The density and volume per atom of 12 crystals of space group Cmcm were calculated with LDA, using Quantum ESPRESSO, and are collected in the table.

| crystal | density (g/cm³) | volume per atom (Å³) |
|---|---|---|
| TiAl2 | 3.7 | 15.379 |
| BaSi6 | 3.8 | 19.136 |
| LaSi6 | 4.1 | 17.945 |
| Ti3O5 | 4.2 | 10.985 |
| CrHO2 | 4.3 | 8.121 |
| LiAgS | 4.8 | 17.111 |
| BaFe2S3 | 5.2 | 18.222 |
| AlMoB | 6.6 | 11.239 |
| BaFe2Te3 | 6.7 | 26.069 |
| TiNi | 6.9 | 12.851 |
| InBiO4 | 7.3 | 14.669 |
| MoSiGe | 7.9 | 13.784 |

The density does not follow the volume per atom in any evident way in these data. The relation used throughout is density = 1.6605 × (mean atomic mass in u) / (volume per atom in Å³), which gives g/cm³. Splitting the table, the 3 crystals that contain barium average 21.142 Å³ in volume per atom, while the others average 13.565 Å³. The extremes of volume per atom are BaFe2Te3 with 26.069 Å³ and CrHO2 with 8.121 Å³.